Work function, surface energy and mean nearest-neighbour distance across a set of films with (11-20) faces that contain nitrogen

This section looks at 8 films with (11-20) faces that contain nitrogen. For each of them, the work function, surface energy and mean nearest-neighbour distance were calculated with PBEsol, using the unnamed plane-wave code.

```
crystal         crystal structure   film  work function (eV)  surface energy (J/m²)  mean nearest-neighbour distance (Å)
Re3N(11-20)                 P-6m2  7.0 Å                 4.8                    4.1                                2.179
WN2(11-20)                  P-6m2  5.8 Å                 3.9                    3.7                                1.578
HfMoCN(11-20)                P3m1  7.4 Å                 4.1                    2.9                                2.094
InAlN2(11-20)                R-3m  9.2 Å                 4.6                    2.0                                2.024
Ti3AlN4(11-20)               P3m1  8.0 Å                 3.5                    1.7                                1.898
WMoN2(11-20)                 P3m1  4.4 Å                 3.7                    1.6                                1.954
Sr2N(11-20)                  R-3m  9.5 Å                 2.3                    0.6                                2.406
AlInSbN(11-20)               P3m1  9.7 Å                 4.4                    0.2                                2.113
```

For this set of crystals, the mean nearest-neighbour distance does not follow the surface energy in any obvious way.